Point defects in crystals that contain rubidium: gap between filled and empty levels and maximum shift of a host atom

This table lists 11 point defects in crystals that contain rubidium with their gap between filled and empty levels and maximum shift of a host atom. All values were calculated with PBEsol in the unnamed code.

```
crystal     crystal structure                                      defect  gap between filled and empty levels (eV)  max. shift of a host atom (Å)
RbLaS2                   R-3m                La vacancy, cell of 27 atoms                                       0.0                          0.275
RbGaSbH                  P3m1         Ga-on-Sb antisite, cell of 36 atoms                                       0.4                          0.140
RbBiTe2              P6_3/mmc           Rb interstitial, cell of 33 atoms                                       0.0                          0.943
RbInS2                 I4/mcm                 S vacancy, cell of 31 atoms                                       1.5                          0.239
RbAuIBr2                  P-1  Br vacancy (4-fold site), cell of 29 atoms                                       0.0                          3.391
RbSn2AsBr2              P-6m2           Rb interstitial, cell of 25 atoms                                       0.0                          2.324
ThRbCuS3                 Cmcm            H interstitial, cell of 37 atoms                                       0.5                          0.070
CsRbO2                   Imm2            O interstitial, cell of 33 atoms                                       1.9                          0.823
RbTlTe                   Pnma         Tl-on-Rb antisite, cell of 24 atoms                                       1.1                          0.139
Cs3RbF4                 Pm-3m  F vacancy (next to 6 Cs), cell of 31 atoms                                       0.0                          0.081
RbMgF3       cubic perovskite                Mg vacancy, cell of 39 atoms                                       0.0                          0.129
```

The largest maximum shift of a host atom in the table belongs to the Br vacancy in RbAuIBr2, at 3.391 Å, and the smallest to the H interstitial in ThRbCuS3, at 0.070 Å. As far as this table goes, gap between filled and empty levels does not follow maximum shift of a host atom in any clear way.